The table lists the band gaps of 7 crystals of space group P3m1 that contain phosphorus, calculated with LDA in FLEUR. No calculation is needed for the mean atomic mass, which is fixed by the formula.

| crystal | band gap (eV) | mean atomic mass (u) |
|---|---|---|
| HfMoPC | 0.000 | 79.36 |
| In3SbP2 | 0.000 | 88.03 |
| Al3SbP2 | 0.154 | 44.11 |
| In3AsP2 | 0.180 | 80.22 |
| GaInAsP | 0.275 | 72.61 |
| Al3SbAsP | 0.411 | 51.43 |
| Al2GaAsP2 | 1.081 | 43.43 |

The mean atomic mass is almost equal for Al3SbP2 and Al2GaAsP2, at 44.11 u and 43.43 u. Their band gap differs clearly, with 0.154 eV against 1.081 eV. In general, a higher mean atomic mass goes with a smaller band gap in this table.

One exception is GaInAsP compared with Al3SbP2. Its mean atomic mass of 72.61 u exceeds the 44.11 u of Al3SbP2, while its band gap of 0.275 eV is larger than the 0.154 eV of Al3SbP2. Of the crystals listed, 4 contain arsenic. Their mean band gap is 0.487 eV, while the others average 0.051 eV.